Computed effective electron mass and band gap for crystals that contain oxygen

Calculations with LDA+U in SIESTA 5.4.2 supply the effective electron mass and band gap of 9 crystals that contain oxygen, which the following table sets side by side. The structures come from an earlier relaxation with PBEsol.

```
crystal                 electron mass (mₑ)  band gap (eV)
Li4Ti2SiGeO10 (P-4m2)                  1.8           3.77
B2AsPO8 (I-4)                          1.6           4.77
TiO2 (P3_221)                          1.4           3.82
Y2AsPO8 (I-42d)                        0.9           4.52
TaSbO5 (I4mm)                          0.9           1.62
Li2TaSbO6 (R-3)                        0.6           2.84
Ba2CaTi4PbO12 (I4/mmm)                 0.6           2.09
MgSO4 (Cmcm)                           0.5           5.56
GeO2 (P3_221)                          0.4           3.22
```

The effective electron masses scatter without a clear trend when we order the crystals by band gap. The band gap ranges from 1.62 eV for TaSbO5 up to 5.56 eV for MgSO4.